The table below gives longitudinal speed of sound, elastic constant C13, minimum optical phonon frequency and lattice parameter c for 7 crystals of space group R32 that contain oxygen. All values were obtained from SevenNet-l3i5+D3(BJ) calculations carried out in SevenNet 0.13.0.

```
crystal	longitudinal speed of sound (km/s)	C13 (GPa)	min. optical phonon at Γ (cm⁻¹)	c (Å)
ScAlO3	9.27	125	202	13.5913
AlInO3	7.30	119	147	13.6336
Mg2SiCO6	6.69	24	172	14.8539
YGaO3	6.61	113	126	14.3046
YInO3	6.05	104	129	15.0035
CdSnO3	5.40	98	74	14.5670
Sr2SiCO6	5.11	44	58	17.7946
```

Among these crystals, ScAlO3 has the highest elastic constant C13, 125 GPa, and Mg2SiCO6 the lowest, 24 GPa. The lattice parameter c and the elastic constant C13 broadly move in opposite directions: a larger lattice parameter c usually goes with a lower elastic constant C13. Compared with Mg2SiCO6, YInO3 has a larger lattice parameter c (15.0035 Å versus 14.8539 Å) but an elastic constant C13 that is higher (104 GPa versus 24 GPa), contrary to the general tendency. The lattice parameter c hardly distinguishes Mg2SiCO6 from YInO3, with 14.8539 Å and 15.0035 Å. Their elastic constants C13, however, are 24 GPa and 104 GPa.